Worked example: change in volume per atom and distance to the site's neighbours of phosphorus-doped crystals

The table below lists the change in volume per atom and distance to the site's neighbours of 10 phosphorus-doped crystals, all calculated with r2SCAN+D3(BJ) in the unnamed plane-wave code.

```
crystal      crystal structure                     defect  change in volume (%)  mean distance to neighbours (Å)
SrBi2O6                  P-31m  P-doped, cell of 27 atoms                   5.9                             2.15
MgGeO3                     R-3  P-doped, cell of 40 atoms                   4.6                             2.29
ThB2C                     R-3m  P-doped, cell of 24 atoms                   2.7                             1.68
GaAgO2                  Pna2_1  P-doped, cell of 32 atoms                   2.0                             2.29
ZrMo3Te8                    Pm  P-doped, cell of 24 atoms                  −0.2                             2.47
Al3Ga5Se4S4               P3m1  P-doped, cell of 48 atoms                  −0.3                             2.31
Mo4Te3S5                  P3m1  P-doped, cell of 48 atoms                  −0.3                             2.43
NbMoSeS3                  P3m1  P-doped, cell of 24 atoms                  −0.4                             2.42
Ca3SnO                   Pm-3m  P-doped, cell of 40 atoms                  −1.5                             3.35
SnSeS                     P2/m  P-doped, cell of 24 atoms                  −1.7                             2.58
```

At one end of the range of distances to the site's neighbours stands P-doped Ca3SnO, with 3.35 Å. At the other end is P-doped ThB2C, with 1.68 Å. The distance to the site's neighbours and the change in volume per atom broadly move in opposite directions: the crystals with a larger distance to the site's neighbours are, for the most part, those with a smaller change in volume per atom. Compare P-doped ZrMo3Te8 with P-doped NbMoSeS3. The distance to the site's neighbours of P-doped ZrMo3Te8 is larger (2.47 Å against 2.42 Å), while its change in volume per atom is larger (−0.2 % against −0.4 %). A near match in distance to the site's neighbours between P-doped MgGeO3 and P-doped Al3Ga5Se4S4 (2.29 Å against 2.31 Å) does not carry over to the change in volume per atom, which is 4.6 % for P-doped MgGeO3 and −0.3 % for P-doped Al3Ga5Se4S4.